Crystals of space group P3m1: calculated volume per atom, effective electron mass and density

Calculations with PBEsol in VASP provided the volume per atom, effective electron mass and density of 8 crystals of space group P3m1, which are listed in the table below.

\begin{tabular}{lrrr}
\hline
crystal & volume per atom (Å³) & electron mass (mₑ) & density (g/cm³) \\
\hline
NaLi5As2 & 17.248 & 0.3 & 2.5 \\
Mg4Te3Se & 31.472 & 0.2 & 3.7 \\
ZnCdSeS & 23.486 & 0.1 & 5.1 \\
HfSi4GeC6 & 11.469 & 0.9 & 5.3 \\
YAlIn2N4 & 14.812 & 0.1 & 5.6 \\
ScInO3 & 11.710 & 0.3 & 5.9 \\
LaInO3 & 14.246 & 0.3 & 7.0 \\
LuScO3 & 11.546 & 1.0 & 7.7 \\
\hline
\end{tabular}

A crystal with a larger volume per atom usually has a lower density, with some exceptions. LaInO3 and HfSi4GeC6 run against this tendency. LaInO3 has the larger volume per atom of the two (14.246 Å³ and 11.469 Å³), while its density is higher (7.0 g/cm³ and 5.3 g/cm³). The higher density of LaInO3 despite its larger volume per atom follows from its mean atomic mass, 60.35 u compared with 36.29 u for HfSi4GeC6. Among these crystals, LuScO3 has the highest density, at 7.7 g/cm³, and NaLi5As2 the lowest, at 2.5 g/cm³.